### Results for crystals that contain nitrogen: Young's modulus and bulk modulus

For 9 crystals that contain nitrogen, the Young's modulus and bulk modulus were computed at the r2SCAN level with VASP. The table gives the results.

| crystal | structure | Young's modulus (GPa) | bulk modulus (GPa) |
|---|---|---|---|
| YAl3N4 | Cmmm | 377.55 | 229.51 |
| Y2ScAlN4 | P2/m | 288.27 | 189.53 |
| Sc3GaN4 | P4/mmm | 371.48 | 209.61 |
| Th2BrN2Cl | P4mm | 98.88 | 65.78 |
| Nb2CN | Imm2 | 443.97 | 303.08 |
| AlIn3N4 | Pm | 180.01 | 154.11 |
| YN | rock salt | 308.23 | 170.06 |
| HfN | zinc blende | 244.68 | 210.42 |
| MoN2 | P6_3/mmc | 538.98 | 350.49 |

Crystals with a higher bulk modulus mostly have a higher Young's modulus as well. Compare HfN and YN: the bulk modulus is 210.42 GPa for HfN and 170.06 GPa for YN, while the Young's modulus is 244.68 GPa and 308.23 GPa. Against the tendency, the Young's modulus of HfN is lower. No crystal in the table exceeds the bulk modulus of MoN2, and none falls below that of Th2BrN2Cl.